The table below gives the density of states near the Fermi level and work function of 15 films with (110) faces, which I calculated with r2SCAN in VASP. The geometries come from a prior relaxation with PBE.

```
crystal        crystal structure                     film  DOS within 0.2 eV of the Fermi level (states/eV per atom)  work function (eV)
CoNiPt2(110)                Pmmm                    8.7 Å                                                        0.9                 5.1
Li2GaPTe(110)             P4/mmm                   10.2 Å                                                        0.2                 4.7
MnFe2Co(110)                P4mm                    6.0 Å                                                        0.8                 4.7
TiTaRu2(110)                   –   9 Å, Ru at the surface                                                        0.7                 4.7
Nb(110)                        –  12 Å, Nb at the surface                                                        1.4                 4.6
AlNiAg(110)                 I4mm                    6.4 Å                                                        0.4                 4.6
Mo(110)                      bcc                    4.5 Å                                                        1.0                 4.4
LuAuSn(110)                    –   7 Å, Au at the surface                                                        0.9                 4.3
MgCd(110)                   Pmma                    8.2 Å                                                        0.3                 3.9
TaVC2(110)                P4/mmm                    8.7 Å                                                        0.5                 3.8
YMg(110)               CsCl type                   16.1 Å                                                        1.2                 3.7
TiCrN2(110)               P4/mmm                    6.3 Å                                                        0.2                 3.3
LaZn(110)              CsCl type                   10.6 Å                                                        1.0                 2.9
Na2CdPb(110)               F-43m                    5.3 Å                                                        0.2                 2.7
K(110)                       bcc                   11.2 Å                                                        0.8                 2.4
```

The density of states near the Fermi level and the work function do not follow each other in any clear way here.